Crystals that contain tantalum compared by density and mean nearest-neighbour distance

Here 14 crystals that contain tantalum appear with their density and mean nearest-neighbour distance, each computed with PBEsol using VASP. We cannot tell from such calculations whether each of these crystals can be made, and some exist only on paper.

```
crystal     structure  density (g/cm³)  mean nearest-neighbour distance (Å)
TaNbGa2O8          Cm            6.005                               1.8885
Na2TaMn3O8       R-3m            5.205                               2.0148
TaMoN           I-4m2           13.046                               2.1202
Ta2VC3           C2/c           12.008                               2.1319
Ta4SnPbC4        P3m1           11.103                               2.1655
Ta3NbN4          C2/m           13.736                               2.1915
Ba2YTaO6       P4/mmm            7.109                               2.2096
Ta3W3B2P2        Amm2           14.851                               2.3216
Ta2VWP4          P3m1           10.273                               2.4451
TaNbAsP          Pmm2            9.672                               2.5389
ZrTaWSi6           P2            7.930                               2.5572
Ta2Al3Ni         R-3m            9.575                               2.5817
TaNb2MoAs4       Pmm2            9.425                               2.5840
TaNbRu9W         P3m1           13.352                               2.6960
```

The mean nearest-neighbour distance ranges from 1.8885 Å for TaNbGa2O8 to 2.6960 Å for TaNbRu9W. Across these crystals, the mean nearest-neighbour distance does not follow the density in any clear way.